### Films that contain arsenic: maximum atomic spin moment and work function

Calculated values of the maximum atomic spin moment and work function for 10 films that contain arsenic are collected in the table. The calculations used PBE in VASP.

\begin{tabular}{lrrrr}
\hline
crystal & crystal structure & film & max. spin moment of an atom (μB) & work function (eV) \\
\hline
HfCo2Ni2As2(001) & – & 8 Å, Co at the surface & 1.331 & 4.57 \\
Na2GaFe2As(100) & – & 8 Å, Ga at the surface & 2.323 & 3.33 \\
LiFe2AgAs2(100) & – & 8 Å, Ag at the surface & 2.155 & 4.66 \\
BaMnCoAs2(100) & I-4m2 & 4.0 Å & 3.406 & 3.95 \\
KFe2As2(101) & I4/mmm & 7.2 Å & 2.280 & 3.92 \\
Mn4Al2SbAs(100) & – & 10 Å, As at the surface & 3.355 & 4.20 \\
NbMnAs2(10-10) & P-3m1 & 9.3 Å & 3.378 & 4.74 \\
Mn2As(001) & P4/nmm & 12.6 Å & 3.415 & 3.56 \\
CrAs(010) & – & 7 Å, As at the surface & 2.982 & 4.76 \\
HfFe2Ni2As2(001) & – & 8 Å, Fe at the surface & 2.606 & 4.30 \\
\hline
\end{tabular}

No clear connection between work function and maximum atomic spin moment appears among the crystals listed.